### Distance to the site's neighbours, substitution energy and change in volume per atom for lead-doped crystals

We calculated the distance to the site's neighbours, substitution energy and change in volume per atom for 9 lead-doped crystals with MACE-MPA-0 in MACE, and the results are listed below.

```
crystal,crystal structure,defect,mean distance to neighbours (Å),substitution energy (eV),change in volume (%)
Sc3In2N5,C2/m,"Pb-doped, cell of 30 atoms",2.412,2.0,2.255
KNa2BN2,I4/mmm,"Pb-doped, cell of 30 atoms",2.766,2.3,3.778
GeSn,P3m1,"Pb-doped, cell of 24 atoms",2.851,0.5,2.983
Ti2NbAlRu4,R-3m,"Pb-doped, cell of 32 atoms",2.899,3.0,1.538
Ti3Sn,P6_3/mmc,"Pb-doped, cell of 24 atoms",2.979,0.9,0.610
ZnGa2Te4,I-4,"Pb-doped, cell of 35 atoms",3.015,0.9,2.443
AlAgTe2,P3m1,"Pb-doped, cell of 36 atoms",3.085,0.4,2.692
AlCuTe2,R-3m,"Pb-doped, cell of 28 atoms",3.087,0.0,4.732
Cu6As2P3Br3,R3,"Pb-doped, cell of 28 atoms",3.115,-0.4,2.313
```

Of all the crystals in the table, Pb-doped Ti2NbAlRu4 has the highest substitution energy, 3.0 eV, and Pb-doped Cu6As2P3Br3 has the lowest, −0.4 eV. As a general tendency, the distance to the site's neighbours is smaller where the substitution energy is higher. The trend is not followed by Pb-doped Ti2NbAlRu4 and Pb-doped Sc3In2N5. The substitution energy of Pb-doped Ti2NbAlRu4 is higher (3.0 eV, against 2.0 eV for Pb-doped Sc3In2N5), while the distance to the site's neighbours of Pb-doped Ti2NbAlRu4, at 2.899 Å, is larger than the 2.412 Å of Pb-doped Sc3In2N5.